### Calculated formation energy and electron–phonon coupling constant for crystals that contain carbon

This entry gives formation energy and electron–phonon coupling constant for 7 crystals that contain carbon. The values come from r2SCAN calculations in the unnamed plane-wave code.

```
crystal   structure  formation energy (eV/atom)  electron–phonon coupling λ
TaNb2CN2       P3m1                       −1.01                        0.31
WMoSiC         P3m1                       −0.04                        0.34
Ti2CN          Pmmn                       −1.54                        0.41
Zr3NbC4        Cmmm                       −0.99                        0.47
Hf4CN3       I4/mmm                       −1.75                        0.54
Ti3WC4       I4/mmm                       −0.85                        0.65
TiTa2C3       P-3m1                       −0.88                        0.69
```

The electron–phonon coupling constant of TiTa2C3 is 0.69, the largest here. The electron–phonon coupling constant of TaNb2CN2 is 0.31, the smallest here. Sorting by formation energy does not put the electron–phonon coupling constant in any clear order. The mean electron–phonon coupling constant is 0.58 over the 3 crystals that contain titanium. Over the others it is 0.42.